Results for crystals that contain zinc: elastic constant C33, density, Young's modulus and elastic constant C44

We calculated the elastic constant C33, density, Young's modulus and elastic constant C44 of 13 crystals that contain zinc. The calculations used rigid-ion Morse and were run in LAMMPS 22 Jul 2025.

| crystal | C33 (GPa) | density (g/cm³) | Young's modulus (GPa) | C44 (GPa) |
|---|---|---|---|---|
| Nd2TiZnO6 (P4/mmm) | 225.4 | 6.707 | 213.7 | 78.6 |
| ZrZn2GeO6 (R3) | 363.6 | 6.205 | 275.2 | 110.7 |
| SrZnSn2O6 (P4/mmm) | 295.0 | 6.135 | 218.5 | 73.2 |
| ZnO (P6_3mc) | 227.2 | 5.798 | 107.0 | 35.6 |
| MgZnGe2O6 (R3) | 309.1 | 5.593 | 232.4 | 60.0 |
| ZnO (P4_2/mnm) | 236.0 | 5.563 | 81.5 | 34.8 |
| MgTiZnSnO6 (R3) | 238.8 | 5.371 | 178.7 | 46.9 |
| Zn4SiSnO8 (I-4) | 163.8 | 5.139 | 91.0 | 48.9 |
| Ti2ZnNiO6 (R3) | 282.6 | 5.054 | 203.9 | 53.9 |
| CaZr2ZnO6 (P4/mmm) | 428.7 | 4.543 | 243.9 | 58.9 |
| CaTi2ZnO6 (P4/mmm) | 285.2 | 4.376 | 251.9 | 111.2 |
| Mg3ZnGe2O8 (P-3m1) | 313.9 | 4.321 | 97.9 | 52.8 |
| MgZnO2 (P-4m2) | 152.5 | 4.251 | 93.5 | 62.6 |

As a tendency, the elastic constant C44 is higher in crystals whose Young's modulus is higher. Compare MgTiZnSnO6 with MgZnO2. The Young's modulus is 178.7 GPa for MgTiZnSnO6 and 93.5 GPa for MgZnO2. The elastic constant C44 is 46.9 GPa for MgTiZnSnO6 and 62.6 GPa for MgZnO2, so it is lower for the crystal with the higher Young's modulus. The elastic constant C44 is highest for CaTi2ZnO6 (111.2 GPa) and lowest for ZnO (P4_2/mnm) (34.8 GPa).